The following table contains calculated values of the distance to the site's neighbours and maximum gap near the Fermi level for 16 point defects in crystals that contain selenium. The calculations were performed in the unnamed plane-wave code with PBE+D3(BJ).

| crystal | crystal structure | defect | mean distance to neighbours (Å) | max. gap near the Fermi level (eV) |
|---|---|---|---|---|
| AgBiP2Se6 | R-3 | Te-doped, cell of 40 atoms | 2.466 | 1.0 |
| Al8Se5S3 | P3m1 | Sn-doped, cell of 48 atoms | 2.646 | 0.9 |
| Sb2Se3 | Pnma | I-doped, cell of 40 atoms | 3.143 | 0.8 |
| WSe2 | P6_3/mmc | Bi-doped, −0.5% biaxial strain in the (0001) plane, cell of 24 atoms | 2.868 | 0.6 |
| WSeS | P3m1 | Cl-doped, cell of 36 atoms | 2.491 | 0.5 |
| W4SeS7 | P3m1 | Ta-doped, cell of 48 atoms | 2.434 | 0.5 |
| WMoSe2S2 | P3m1 | As-doped, cell of 48 atoms | 2.548 | 0.5 |
| GeSnSe2S2 | Pm | Bi-doped, cell of 24 atoms | 2.793 | 0.4 |
| Al4TeSeS2 | P3m1 | Sn-doped, cell of 32 atoms | 2.759 | 0.4 |
| GaInTeSe | R3m | 6.25% Si | 2.599 | 0.3 |
| W2SeS3 | P-3m1 | 4.17% As | 2.535 | 0.3 |
| GaIn3Se4 | P3m1 | Br-doped, cell of 32 atoms | 2.821 | 0.3 |
| HfSe2 | CdI2 type | 5.56% P | 2.527 | 0.3 |
| Bi2Se3 | R-3m | 8.33% P | 2.740 | 0.3 |
| BiSbTe2Se | Cm | Mg-doped, cell of 30 atoms | 2.941 | 0.2 |
| Se | P3_221 | 1.85% Sb | 2.646 | 0.2 |

At 3.143 Å, the distance to the site's neighbours of I-doped Sb2Se3 is the largest in this set. That of Ta-doped W4SeS7, at 2.434 Å, is the smallest. Within this set of crystals, the distance to the site's neighbours shows no evident dependence on the maximum gap near the Fermi level.